# A table of electron affinity, ionisation energy and band gap for single layers

The table lists the calculated electron affinity, ionisation energy and band gap of 6 single layers, obtained at the PBE+D3(BJ) level with VASP 6.6.1. The calculations started from structures that had already been relaxed with PBEsol.

```
crystal,electron affinity (eV),ionisation energy (eV),band gap (eV)
MgCdCl4,3.47,7.94,4.461
BiPN2F2,2.65,5.32,2.671
In2Se3,4.08,5.37,1.291
SrIF,2.09,6.71,4.623
BiAsN2F2,3.55,5.99,2.440
BiSbN2F2,4.42,6.31,1.891
```

At one end of the range was SrIF, with a band gap of 4.623 eV. At the other was In2Se3, with 1.291 eV. The band gap and the electron affinity tended to move in opposite directions in this table. One exception was MgCdCl4 compared with BiPN2F2. Its band gap was larger, at 4.461 eV versus 2.671 eV, but its electron affinity, at 3.47 eV, was larger than the 2.65 eV of BiPN2F2. Averaged over the 3 crystals that contain bismuth, the band gap came to 2.334 eV. For the others it was 3.458 eV.